**Calculated density, formation energy and maximum atomic spin moment of crystals that contain chromium**

For this report I calculated the density, formation energy and maximum atomic spin moment of 14 crystals that contain chromium, using PBEsol in the unnamed plane-wave code, and the results are gathered in the table below. These results do not show whether all of the crystals can be made in practice, and some of them have only been proposed on paper.

| crystal | structure | density (g/cm³) | formation energy (eV/atom) | max. spin moment of an atom (μB) |
|---|---|---|---|---|
| CaCr2O4 | I4_1/amd | 4.552 | -2.284 | 2.256 |
| CsCrS2 | R-3m | 4.706 | -0.898 | 2.731 |
| Ti3CrN4 | C2/m | 5.787 | -1.576 | 1.293 |
| Ti2NbCr2N5 | R3m | 6.532 | -1.196 | 2.010 |
| BaHfCr2O7 | Imma | 6.860 | -2.446 | 1.809 |
| CrCo3Si4 | R3 | 6.464 | -0.568 | 0.183 |
| V3CrO8 | Cmmm | 4.819 | -2.330 | 1.996 |
| Cs3Mn2CrF12 | Amm2 | 4.255 | -2.659 | 3.160 |
| Hf5Cr2WN8 | Cm | 12.534 | -1.108 | 0.848 |
| Cr2Pd3Pt3 | Fmmm | 14.724 | -0.158 | 2.690 |
| LiCr3O8 | Pnnm | 3.487 | -1.909 | 2.082 |
| ZrCrCN | P4/mmm | 6.631 | -0.698 | 1.991 |
| MnCrBi2 | Pnnm | 10.130 | 0.369 | 3.327 |
| CrCoPt2O4 | P-1 | 11.247 | -1.130 | 2.163 |

The density and the maximum atomic spin moment do not appear to be related in any obvious way here. Ti2NbCr2N5 and CrCo3Si4 have almost the same density (6.532 g/cm³ and 6.464 g/cm³), but their maximum atomic spin moment differs clearly, at 2.010 μB and 0.183 μB. The maximum atomic spin moment is largest for MnCrBi2, at 3.327 μB, and smallest for CrCo3Si4, at 0.183 μB.